## How crystals that contain tellurium compare in densities of states near the Fermi level

Using LDA as implemented in GPAW, we computed the densities of states near the Fermi level of 11 crystals that contain tellurium, and the table shows them side by side. The structures themselves come from an earlier relaxation with PBE+D3(BJ). No calculation is behind the mean atomic mass. The formula of each crystal determines it.

| crystal | structure | DOS within 0.2 eV of the Fermi level (states/eV per atom) | mean atomic mass (u) |
|---|---|---|---|
| Ta2TeSe2S | P3m1 | 0.8 | 113.3 |
| TiTaTeS3 | P3m1 | 0.7 | 75.4 |
| TaTe2 | CdI2 type | 0.6 | 145.4 |
| NbGaTe4 | P2/m | 0.6 | 112.2 |
| Sn2Te3Se | P3m1 | 0.5 | 116.5 |
| ReWTe2S2 | P3m1 | 0.4 | 114.9 |
| TaWTeS3 | P3m1 | 0.4 | 98.1 |
| Ti2TeSeS2 | P3m1 | 0.4 | 61.1 |
| HfTiTe4 | P-3m1 | 0.4 | 122.8 |
| ZrHfTe2Se2 | C2/m | 0.2 | 113.8 |
| HfSnTeSe3 | P3m1 | 0.1 | 110.3 |

There is no obvious trend linking mean atomic mass to density of states near the Fermi level among these crystals. Splitting the table helps: the 3 entries that contain hafnium average 0.2 states/eV per atom in density of states near the Fermi level, the remaining ones 0.6 states/eV per atom.

NbGaTe4 and ZrHfTe2Se2 have nearly the same mean atomic mass, 112.2 u and 113.8 u, yet their densities of states near the Fermi level differ clearly: 0.6 states/eV per atom against 0.2 states/eV per atom. At the top stands Ta2TeSe2S, whose density of states near the Fermi level of 0.8 states/eV per atom is the highest in the table. At the other end lies HfSnTeSe3, at 0.1 states/eV per atom.